The table below contains 14 crystals that contain potassium, together with their mean nearest-neighbour distance and effective electron mass as calculated in SIESTA 5.4.2 with PBE+D3(BJ). The mean atomic mass follows from the chemical formula alone and is not a result of the calculations.

```
crystal          structure  mean atomic mass (u)  mean nearest-neighbour distance (Å)  electron mass (mₑ)
K2Te          antifluorite                 68.60                               3.5005                0.28
K5Sr2As3            I4/mmm                 59.55                               3.3347                0.15
RbK5Br6               C2/m                 63.37                               3.2682                0.37
K2S           antifluorite                 36.75                               3.1637                0.35
K2Mg2BiSb             P4mm                 76.26                               3.1618                0.10
KSr2AsCl2            P-6m2                 60.03                               3.1074                0.27
K4IF3                Pm-3m                 42.54                               3.0494                0.50
KBaNaSnO4              P-1                 47.77                               2.2832                0.34
KAgO                I4/mmm                 54.32                               2.2772                0.59
KBa2Na3Sn2O8            P1                 46.76                               2.2568                0.34
K2MgH2F2            I4/mmm                 20.36                               2.2058                0.67
KAgSnF6              F-43m                 42.19                               2.1904                0.52
KAgGeF6              F-43m                 37.07                               2.0491                0.51
KAgSiF6              F-43m                 32.12                               1.9443                0.58
```

On the whole, a larger mean nearest-neighbour distance goes together with a higher mean atomic mass in this table. One exception concerns K2S and KAgO. The mean nearest-neighbour distance is larger for K2S (3.1637 Å) than for KAgO (2.2772 Å), while the mean atomic mass of K2S, at 36.75 u, is lower than that of KAgO, at 54.32 u. A further exception is K5Sr2As3. Its mean nearest-neighbour distance of 3.3347 Å is larger than the 3.1618 Å of K2Mg2BiSb, yet its mean atomic mass, 59.55 u, is lower than that of K2Mg2BiSb (76.26 u). The series KAgSiF6 1.9443 Å, KAgGeF6 2.0491 Å, KAgSnF6 2.1904 Å exchanges one element for the next heavier member of its group. At each step, the mean nearest-neighbour distance becomes larger.